## Computed density and lattice parameter a of crystals of space group F-43m that contain oxygen

The values of density and lattice parameter a in the table come from PBE calculations in VASP on 11 crystals of space group F-43m that contain oxygen.

| crystal | density (g/cm³) | a (Å) |
|---|---|---|
| RbNaTa4O12 | 5.77 | 10.57 |
| ZnGa4CdO8 | 6.07 | 8.62 |
| Cu4SiSnO8 | 5.78 | 8.47 |
| CaZrHfPbO6 | 7.14 | 8.29 |
| BaNaTiBiO6 | 6.19 | 8.20 |
| CsLaTaFeO6 | 7.40 | 8.16 |
| SrNbTlWO6 | 8.34 | 8.09 |
| BaNbCrPbO6 | 7.44 | 8.06 |
| KLaHfTiO6 | 6.36 | 8.06 |
| SrCaTiNbO6 | 4.80 | 7.96 |
| KClO4 | 2.07 | 7.63 |

In this table, the density and the lattice parameter a show no clear relation. The density ranges from 2.07 g/cm³ for KClO4 to 8.34 g/cm³ for SrNbTlWO6.

PBE usually gives volumes slightly larger than measured, and so densities slightly too low. Such calculations cannot settle whether each crystal here can be made, and a few of them exist only on paper.